Using MACE-MPA-0 in MACE, we calculated the elastic constant C11 and mean nearest-neighbour distance of 10 crystals that contain magnesium, and the results are collected in the table below. The mean atomic mass is given by the formula of each crystal, not by the calculations.

```
crystal,structure,C11 (GPa),mean nearest-neighbour distance (Å),mean atomic mass (u)
Li2MgPb,Heusler,25.4,2.97,61.35
MgCdTe2,I-42d,42.1,2.84,97.98
Mg2CdSb2,P-3m1,51.5,2.94,80.91
Mg2Pb3As3,P4mm,57.4,2.99,111.87
Mg5Te4Se,R3m,60.0,2.74,71.09
MgZnTe2,R3m,65.3,2.73,86.22
Mg4PbSb2P2,P4/mmm,71.6,2.69,67.77
Mg2Si,antifluorite,98.8,2.75,25.56
MgNb2,P6_3/mmc,125.3,2.77,70.04
MgSnN2,P-6m2,164.9,2.15,42.76
```

Of all the crystals here, MgSnN2 has the highest elastic constant C11, at 164.9 GPa, and Li2MgPb the lowest elastic constant C11, at 25.4 GPa. The mean nearest-neighbour distance and the elastic constant C11 pull in opposite directions for most of these crystals, a larger mean nearest-neighbour distance generally coming with a lower elastic constant C11. The trend is not without exceptions. The mean nearest-neighbour distance of MgNb2 is larger than that of MgZnTe2, 2.77 Å compared with 2.73 Å, but the elastic constant C11 of MgNb2 is higher: 125.3 GPa against 65.3 GPa. Although Mg5Te4Se and MgNb2 barely differ in mean nearest-neighbour distance (2.74 Å and 2.77 Å), their elastic constant C11 is clearly different (60.0 GPa and 125.3 GPa).